**Crystals that contain tellurium: elastic constant C13, elastic constant C12 and minimum optical phonon frequency**

Below are elastic constant C13, elastic constant C12 and minimum optical phonon frequency for 14 crystals that contain tellurium. Every value comes from SevenNet-0 calculations done in SevenNet 0.13.0.

| crystal | C13 (GPa) | C12 (GPa) | min. optical phonon at Γ (cm⁻¹) |
|---|---|---|---|
| Na2Li2TeSe (R3m) | 17.9 | 16.7 | 57.5 |
| NaBiTeSe (R3m) | 20.2 | 21.9 | 56.2 |
| Mn3CdTe4 (P-3m1) | 24.7 | 26.8 | 21.8 |
| HgPbTeSe (R3m) | 24.9 | 25.9 | 18.8 |
| LaTiTeO2 (P4/mmm) | 25.5 | 194.7 | -416.2 |
| Cd7HgTe2S6 (P3m1) | 32.6 | 37.2 | 15.2 |
| CuAgHgSnTe4 (I-4) | 36.3 | 37.6 | 32.0 |
| Ba2TeO (R-3m) | 38.3 | 61.0 | -73.8 |
| CuSbTe2 (P-4m2) | 40.8 | 31.6 | 35.0 |
| CrAgTeSe (R3m) | 42.2 | 41.2 | 34.8 |
| Zn2TeSe (P4/mmm) | 46.4 | 42.5 | -93.1 |
| Th2BiPTe2 (P-4m2) | 55.4 | 64.1 | 30.3 |
| Cu7HgTe2S6 (P3m1) | 62.1 | 68.2 | 14.4 |
| Nb4BTe2C (P-3m1) | 99.6 | 123.9 | -238.0 |

- Looking down the minimum optical phonon frequency column, the values run from -416.2 cm⁻¹ for LaTiTeO2 to 57.5 cm⁻¹ for Na2Li2TeSe.
- Set side by side, elastic constant C12 and minimum optical phonon frequency mostly run against each other, a higher elastic constant C12 going with a lower minimum optical phonon frequency.
- An exception is CrAgTeSe against HgPbTeSe. Its elastic constant C12 is higher (41.2 GPa against 25.9 GPa), yet its minimum optical phonon frequency is higher (34.8 cm⁻¹ against 18.8 cm⁻¹).

In this table, a minus sign on a phonon frequency means that the frequency is imaginary, and with such a mode the structure cannot be stable in its present form.